# Crystals of space group P-43m that contain antimony and their lattice parameter a, density and band gap

For 7 crystals of space group P-43m that contain antimony, we calculated the lattice parameter a, density and band gap with LAK as implemented in VASP. The column for mean atomic mass is derived from the formula, not from the calculations.

| crystal | mean atomic mass (u) | a (Å) | density (g/cm³) | band gap (eV) |
|---|---|---|---|---|
| Al4Sb3As | 68.52 | 6.1337 | 3.944 | 1.2 |
| Al3GaSb4 | 79.71 | 6.2651 | 4.306 | 0.8 |
| Ga4Sb3N | 82.27 | 5.8471 | 5.467 | 0.0 |
| In4SbP3 | 84.25 | 6.1597 | 4.788 | 0.6 |
| Ti4CoIr3Sb4 | 109.51 | 6.1264 | 9.490 | 1.2 |
| Zr4CoIr3Sb4 | 123.96 | 6.3321 | 9.729 | 1.5 |
| Hf4CoIr3Sb4 | 153.05 | 6.2877 | 12.268 | 1.5 |

Across the table, the lattice parameter a spans from 5.8471 Å for Ga4Sb3N up to 6.3321 Å for Zr4CoIr3Sb4. In most cases, the crystals with the larger band gap also have the larger lattice parameter a. The tendency does not hold for Ti4CoIr3Sb4 and In4SbP3. Although Ti4CoIr3Sb4 has a larger band gap, 1.2 eV compared with 0.6 eV, its lattice parameter a of 6.1264 Å is smaller than the 6.1597 Å of In4SbP3.